For each of 9 point defects in crystals that contain cobalt, the table shows the maximum shift of a host atom and defect formation energy. These figures were computed with PBE, using VASP.

```
crystal	crystal structure	defect	max. shift of a host atom (Å)	defect formation energy (eV)
CoAs3	Im-3	Co interstitial, cell of 33 atoms	0.34	1.377
Mg2CoO4	spinel	Co-on-Mg antisite, cell of 28 atoms	0.15	2.381
CoNi3Si8	Pmmm	Co-on-Si antisite (next to 2 Co, 2 Ni and 6 Si), cell of 24 atoms	0.15	0.782
Zr4CoAu	I422	Zr-on-Co antisite, cell of 24 atoms	0.15	1.379
EuAl9Co2	P6/mmm	Co vacancy, cell of 23 atoms	0.14	2.263
CoNiSi4	R-3m	Ni-on-Si antisite (4-fold site), cell of 24 atoms	0.07	0.775
Zr2Co21B6	Fm-3m	B interstitial, cell of 30 atoms	0.05	0.033
Al4CoNiRu2	R-3m	Co-on-Ru antisite, cell of 32 atoms	0.04	0.321
TaNbCo4	F-43m	Nb-on-Ta antisite, cell of 24 atoms	0.01	0.159
```

- At one end of the maximum shift of a host atom column stands the Co interstitial in CoAs3 with 0.34 Å. At the other end stands the Nb-on-Ta antisite in TaNbCo4 with 0.01 Å.
- The maximum shift of a host atom mostly follows the defect formation energy. A higher defect formation energy usually comes with a larger maximum shift of a host atom.
- The Co-on-Mg antisite in Mg2CoO4 and the Co interstitial in CoAs3 go against this. Although the Co-on-Mg antisite in Mg2CoO4 has the higher defect formation energy of the two (2.381 eV and 1.377 eV), its maximum shift of a host atom of 0.15 Å is smaller than the 0.34 Å of the Co interstitial in CoAs3.
- The Co interstitial in CoAs3 and the Zr-on-Co antisite in Zr4CoAu have nearly the same defect formation energy, 1.377 eV and 1.379 eV, but clearly different maximum shifts of a host atom: 0.34 Å and 0.15 Å.

All defects here are neutral, and their energies refer to exchange of atoms with the pure elements.